# Results for crystals of three elements: densities of states near the Fermi level

We calculated densities of states near the Fermi level for 10 crystals of three elements with r2SCAN in VASP 6.6.1, and the results are collected in the table below. The crystal structures had been relaxed beforehand with PBEsol. The average atomic mass needs no calculation of this kind, since the formula fixes it.

```
crystal            DOS within 0.2 eV of the Fermi level (states/eV per atom)  mean atomic mass (u)
Zr2Hf3C5 (R-3m)                                                         0.12                  77.8
ScNbC2 (R-3m)                                                           0.14                  40.5
KGa2In2 (I4/mmm)                                                        0.25                  81.6
Cu2AsBr (P3m1)                                                          0.30                  70.5
Hf2NbN3 (P-3m1)                                                         0.30                  82.0
Cu2AgPt (Pmm2)                                                          0.32                 107.5
PdSnSb2 (R3m)                                                           0.39                 117.2
Pd4SiGe (C2/m)                                                          0.45                  87.7
CoNi2Pt (P2/m)                                                          0.86                  92.8
Nb2Co3Ru3 (P-4m2)                                                       0.99                  83.2
```

The density of states near the Fermi level is highest for Nb2Co3Ru3, at 0.99 states/eV per atom, and lowest for Zr2Hf3C5, at 0.12 states/eV per atom. In most cases a higher density of states near the Fermi level goes along with a higher mean atomic mass. Nb2Co3Ru3 goes against this: its density of states near the Fermi level is higher than that of Cu2AgPt (0.99 states/eV per atom against 0.32 states/eV per atom), yet its mean atomic mass is lower (83.2 u against 107.5 u).